This brief covers 11 films that contain ruthenium. For each, it gives surface energy and mean nearest-neighbour distance. The values come from PBEsol calculations run in Quantum ESPRESSO.

```
crystal         crystal structure    film  surface energy (J/m²)  mean nearest-neighbour distance (Å)
RuWO4(100)                   Cmmm  10.2 Å                    1.7                               1.9196
PdRuSi4(11-20)               R-3m   4.0 Å                    1.3                               2.3975
NiCuRu2(11-20)               R-3m   5.2 Å                    2.8                               2.4605
IrRu(11-20)               WC type   4.1 Å                    3.6                               2.4719
YRu2Si2(100)               I4/mmm   8.3 Å                    2.5                               2.4864
BaRu2P2(101)               I4/mmm  11.4 Å                    1.6                               2.4973
Al3Ru2(001)                I4/mmm   7.1 Å                    1.5                               2.5104
RuGe(110)               CsCl type   6.4 Å                    1.6                               2.5438
HfTiCuRu(110)                P4mm   8.8 Å                    2.0                               2.5785
TiRuGe(001)                P4/nmm  18.2 Å                    1.0                               2.5805
TaNbRu2(100)                 P2/m  13.5 Å                    2.5                               2.6304
```

Knowing the surface energy of a crystal here says little about its mean nearest-neighbour distance. TaNbRu2(100) has the largest mean nearest-neighbour distance in the table: 2.6304 Å. RuWO4(100) has the smallest: 1.9196 Å.